## A table of density, mean nearest-neighbour distance and longitudinal speed of sound for crystals that contain gold

The table lists the density, mean nearest-neighbour distance and longitudinal speed of sound of 11 crystals that contain gold, calculated with PET-MAD-S 1.6 in UPET.

```
crystal	structure	density (g/cm³)	mean nearest-neighbour distance (Å)	longitudinal speed of sound (km/s)
In5AuS8	F-43m	5.346	2.516	4.37
Mg2CuAuF6	Fm-3m	5.943	2.109	4.99
Sc4Cu3Au	Im-3m	6.627	2.847	4.61
AuPdSn8	C222	8.362	2.820	3.09
ScAuGe	half-Heusler	8.584	2.704	4.20
Cu3AuSn4	P-3m1	9.084	2.619	3.65
Sc4CuAu3	Im-3m	9.125	2.910	4.09
Cu3Au2PdSn6	R3	9.538	2.622	3.53
LuAuPF	R3m	10.704	2.363	4.47
AuSn	CsCl type	12.141	3.038	2.61
LiAu4	R-3m	15.661	2.760	2.92
```

Mg2CuAuF6 has the highest longitudinal speed of sound in the table, 4.99 km/s, and AuSn has the lowest, 2.61 km/s. Crystals with a higher longitudinal speed of sound mostly have a lower density. Compared with AuPdSn8, LuAuPF has a higher longitudinal speed of sound (4.47 km/s against 3.09 km/s) but a higher density (10.704 g/cm³ against 8.362 g/cm³), which runs against the trend.